## Formation energy, density and lattice parameter a of crystals of space group Pm that contain carbon

For 11 crystals of space group Pm that contain carbon, this entry gives formation energy, density and lattice parameter a as obtained from LDA calculations in VASP 6.6.1. With LDA, volumes tend to come out slightly below measured values, and densities slightly above.

<table>
<tr><th>crystal</th><th>formation energy (eV/atom)</th><th>density (g/cm³)</th><th>a (Å)</th></tr>
<tr><td>NbMoCN</td><td>-0.72</td><td>8.68</td><td>5.127</td></tr>
<tr><td>Si3GeSnC3</td><td>0.27</td><td>4.74</td><td>5.631</td></tr>
<tr><td>Nb2W3C2N3</td><td>-0.84</td><td>12.99</td><td>5.024</td></tr>
<tr><td>TiSi8SnC10</td><td>-0.08</td><td>3.89</td><td>5.369</td></tr>
<tr><td>Ta2W3C2N3</td><td>-0.84</td><td>15.83</td><td>5.019</td></tr>
<tr><td>NbWCN</td><td>-0.51</td><td>11.20</td><td>5.244</td></tr>
<tr><td>SnH5CI2BrN2</td><td>-0.61</td><td>3.72</td><td>5.757</td></tr>
<tr><td>Ge8Sn3C</td><td>0.25</td><td>5.78</td><td>7.045</td></tr>
<tr><td>Ge8Pb3C</td><td>0.37</td><td>7.07</td><td>7.383</td></tr>
<tr><td>SnH5CIBr2N2</td><td>-0.63</td><td>3.51</td><td>5.807</td></tr>
<tr><td>NbMo3C2N2</td><td>-0.59</td><td>8.88</td><td>4.968</td></tr>
</table>

- In this set the lattice parameter a is largest for Ge8Pb3C (7.383 Å) and smallest for NbMo3C2N2 (4.968 Å).
- The density and the lattice parameter a mostly move in opposite directions in this table.
- Ge8Pb3C runs against this tendency: its density of 7.07 g/cm³ is higher than that of TiSi8SnC10 (3.89 g/cm³), yet its lattice parameter a, 7.383 Å, is larger than the 5.369 Å of TiSi8SnC10.
- A mean lattice parameter a of 6.686 Å holds for the 3 crystals that contain germanium. For the remaining crystals it is 5.289 Å.